## A computational survey of outward shift of the neighbours and defect formation energy in point defects in crystals that contain tantalum

The outward shift of the neighbours and defect formation energy of 8 point defects in crystals that contain tantalum were determined by MACE-MPA-0 calculations in MACE and are presented below.

\begin{tabular}{lrrrr}
\hline
crystal & crystal structure & defect & mean outward shift of neighbours (Å) & defect formation energy (eV) \\
\hline
TaWMo2N4 & P3m1 & N vacancy (next to 1 Mo and 3 Ta), cell of 31 atoms & -0.15 & 1.888 \\
TaWMo2 & Heusler & Ta vacancy, cell of 31 atoms & -0.03 & 3.812 \\
HfTa2NbC4 & I4/mmm & Nb-on-Ta antisite, cell of 32 atoms & 0.02 & 0.230 \\
Ta3B4 & Immm & B vacancy (9-fold site), cell of 34 atoms & 0.03 & 1.872 \\
TaVC & P3m1 & Ta-on-V antisite, cell of 27 atoms & 0.04 & -0.083 \\
TiTa3C4 & Pm-3m & C vacancy (next to 6 Ta), cell of 31 atoms & 0.06 & 0.608 \\
TaVN2 & P-6m2 & Ta vacancy, cell of 35 atoms & 0.06 & 1.524 \\
TaNbC2 & P-6m2 & Nb vacancy, cell of 31 atoms & 0.07 & 4.435 \\
\hline
\end{tabular}

Of all entries, the Nb vacancy in TaNbC2 shows the largest outward shift of the neighbours, 0.07 Å, whereas the outward shift of the neighbours of the N vacancy in TaWMo2N4, -0.15 Å, is the smallest. Within this table, no clear relation between the outward shift of the neighbours and the defect formation energy is apparent. The 4 crystals that contain carbon have a mean outward shift of the neighbours of 0.05 Å, compared with -0.02 Å for the remaining entries. All defects are neutral, and their energies refer to the exchange of atoms with the pure elements.